**Calculated refractive index at 589 nm and extinction coefficient at 589 nm for crystals that contain magnesium**

We consider 9 crystals that contain magnesium. Their refractive index at 589 nm and extinction coefficient at 589 nm were computed in Elk at the WC level and are listed below. Before these calculations, all structures were relaxed with HSE06. A caution is in order. Calculations like these do not establish that each crystal can be made, and some exist only on paper.

```
crystal     structure  refractive index at 589 nm  extinction coefficient at 589 nm
Mg2ZnAs2         P3m1                       4.653                             1.117
Mg4ZnHgAs4       P3m1                       4.492                             1.573
MgSiAs2         I-42d                       4.458                             0.317
Mg2SiSnAs4        I-4                       4.330                             1.460
MgAs2P2        P2_1/c                       4.132                             0.828
MgP4           P2_1/c                       3.968                             0.476
Mg3ZnSe2S2       Cmm2                       2.533                             0.001
Mg3ZnS4         P-43m                       2.371                             0.000
MgO         rock salt                       1.808                             0.000
```

Crystals with a higher extinction coefficient at 589 nm tend to have a higher refractive index at 589 nm as well. The rule is not strict. MgAs2P2 is an exception. Its extinction coefficient at 589 nm is higher than that of MgSiAs2 (0.828 against 0.317). Yet its refractive index at 589 nm, 4.132, is lower than that of MgSiAs2, 4.458. Among these crystals, the refractive index at 589 nm of Mg2ZnAs2 is highest, namely 4.653. That of MgO is lowest, namely 1.808.